## Volume per atom and lattice parameter b of crystals of space group Pmc2_1 that contain nitrogen

The following table gives the volume per atom and lattice parameter b for 8 crystals of space group Pmc2_1 that contain nitrogen. Every entry is the result of a PBEsol calculation performed with ABINIT.

| crystal | volume per atom (Å³) | b (Å) |
|---|---|---|
| AlBN2 | 8.043 | 5.01 |
| GaAlN2 | 10.921 | 5.44 |
| ZnAlNO | 11.060 | 5.50 |
| ZnGaNO | 11.648 | 5.58 |
| AlBPN | 11.514 | 5.72 |
| InAlN2 | 12.769 | 5.76 |
| ZnInNO | 13.721 | 5.79 |
| AlGaPN | 15.010 | 6.06 |

- A larger volume per atom goes, in most cases, with a larger lattice parameter b.
- A counterexample: ZnGaNO (volume per atom 11.648 Å³, lattice parameter b 5.58 Å) and AlBPN (volume per atom 11.514 Å³, lattice parameter b 5.72 Å). The volume per atom of ZnGaNO is larger, yet its lattice parameter b is smaller.
- The series ZnAlNO 5.50 Å, ZnGaNO 5.58 Å, ZnInNO 5.79 Å differs in a single element, taken from successive rows of one group, and the lattice parameter b grows steadily along it.